# On the work function, net spin moment per atom and density of states near the Fermi level of films that contain cobalt

For 12 films that contain cobalt, the work function, net spin moment per atom and density of states near the Fermi level were computed with SIESTA using PBE. The values are collected in the table below. The structures used here are those obtained from a preceding relaxation with PBEsol.

| crystal | crystal structure | film | work function (eV) | net moment per atom (μB) | DOS within 0.2 eV of the Fermi level (states/eV per atom) |
|---|---|---|---|---|---|
| FeCo2(0001) | P-3m1 | 6.1 Å | 4.777 | 1.95 | 1.0 |
| TaCo3(0001) | – | 10 Å, Co at the surface | 4.652 | 0.54 | 0.8 |
| CoNiPd(110) | I4mm | 3.7 Å | 4.586 | 1.03 | 1.3 |
| AlFeCo2(110) | Heusler | 6.0 Å | 4.560 | 1.23 | 0.8 |
| Co2B(101) | I4/mcm | 4.8 Å | 4.496 | 0.70 | 1.2 |
| FeCo2Ge(110) | Heusler | 4.0 Å | 4.448 | 1.30 | 0.9 |
| MnCo2Si(110) | Heusler | 3.9 Å | 4.446 | 1.14 | 0.9 |
| CoRu3(100) | Imm2 | 8.0 Å | 4.186 | 0.33 | 1.4 |
| FeCo(10-10) | R-3m | 3.6 Å | 4.175 | 2.29 | 1.1 |
| AlCoCu(110) | half-Heusler | 9.7 Å | 4.080 | 0.14 | 0.8 |
| AlCo(11-20) | WC type | 4.1 Å | 3.866 | 0.42 | 1.3 |
| MnFeCo(100) | Fmm2 | 5.5 Å | 3.459 | 2.20 | 1.3 |

Within this set, FeCo(10-10) shows the largest net spin moment per atom and AlCoCu(110) the smallest. Ordering the crystals by work function does not bring any clear order into their values of net spin moment per atom. The crystals CoRu3(100) and FeCo(10-10) have nearly the same work function (4.186 eV and 4.175 eV), yet they differ clearly in net spin moment per atom, with 0.33 μB and 2.29 μB.